Table of density, band gap and volume per atom for crystals that contain oxygen

Below are the density, band gap and volume per atom of 14 crystals that contain oxygen. None of these numbers are measured. They come from PBEsol+D3(BJ) calculations done in SIESTA. Keep in mind that the average atomic mass is simply worked out from the formula and involves no calculation of the crystal.

```
crystal,mean atomic mass (u),density (g/cm³),band gap (eV),volume per atom (Å³)
SiO2 (I4_1/amd),20.03,3.9,6.1,8.58
SiO2 (P3_121),20.03,2.9,5.9,11.63
MgSiO3 (R-3c),20.08,3.3,3.6,10.19
BaZnC2O6 (R-3m),32.27,4.5,3.0,11.90
Na5Li3O4 (P-43m),16.65,2.4,2.9,11.61
LuGaO3 (P6_3/mmc),58.54,8.2,2.3,11.79
MgGeO3 (R-3c),28.99,4.5,2.3,10.64
Na2O (rutile),20.66,2.2,1.1,15.94
ZnSnO2 (P2_1/m),54.02,6.2,0.9,14.38
Ge3SnO8 (Immm),38.72,6.3,0.7,10.28
SnO2 (rutile),50.24,6.7,0.4,12.40
GeSn3O8 (Immm),46.40,6.6,0.4,11.69
CdSnO3 (R32),55.82,7.2,0.3,12.90
LiAgBi2O6 (R3),62.88,8.1,0.0,12.95
```

If you compare mean atomic masses and densities, the crystals with the higher mean atomic masses mostly also have the higher densities. Na2O and SiO2 (I4_1/amd) are a case where the trend breaks. Although Na2O has the higher mean atomic mass, at 20.66 u versus 20.03 u, its density is lower, at 2.2 g/cm³ versus 3.9 g/cm³. Comparing the two, Na2O has the heavier atoms but the lower density. That is because its volume per atom of 15.94 Å³ is larger than the 8.58 Å³ of SiO2 (I4_1/amd), and density is the mean atomic mass divided by this volume.

With PBEsol+D3(BJ), calculated band gaps tend to come out smaller than the measured ones.